We run SevenNet-0 calculations in SevenNet on 14 crystals that contain sulfur and collect their formation energy and volume per atom in the table below. The mean atomic mass in the table doesn't come from the calculations. We get it straight from the formula.

\begin{tabular}{lrrrr}
\hline
crystal & structure & formation energy (eV/atom) & volume per atom (Å³) & mean atomic mass (u) \\
\hline
AuS & wurtzite & 0.069 & 23.03 & 114.5 \\
SnPb2SeS2 & P3m1 & -0.505 & 27.35 & 112.7 \\
Eu2SeS & R-3m & -2.105 & 27.09 & 103.7 \\
Cd2TeS & Cm & -0.532 & 31.01 & 96.1 \\
SrEuS2 & P4/mmm & -2.142 & 26.98 & 75.9 \\
Zn2TeS & R3m & -0.576 & 24.77 & 72.6 \\
Ag2GeS3 & Cmc2\_1 & -0.235 & 23.03 & 64.1 \\
ZnS & P6\_3mc & -0.812 & 20.25 & 48.7 \\
CuS2 & Pnnm & -0.096 & 16.48 & 42.6 \\
Fe2S3 & R-3c & -0.428 & 14.09 & 41.6 \\
Li2MgSnS4 & Pc & -1.050 & 22.87 & 35.6 \\
Mg3ZnS3O & Amm2 & -1.449 & 17.10 & 31.3 \\
LiScS2 & P3m1 & -1.767 & 19.70 & 29.0 \\
LiCS2 & P2\_1/c & -0.368 & 17.40 & 20.8 \\
\hline
\end{tabular}

If we scan the formation energy column, AuS comes out on top and SrEuS2 ends up at the bottom. In this table, volume per atom and formation energy don't track each other in any clear way. The volume per atom doesn't separate Mg3ZnS3O from LiCS2 (17.10 Å³ against 17.40 Å³), but the formation energy does: -1.449 eV/atom against -0.368 eV/atom.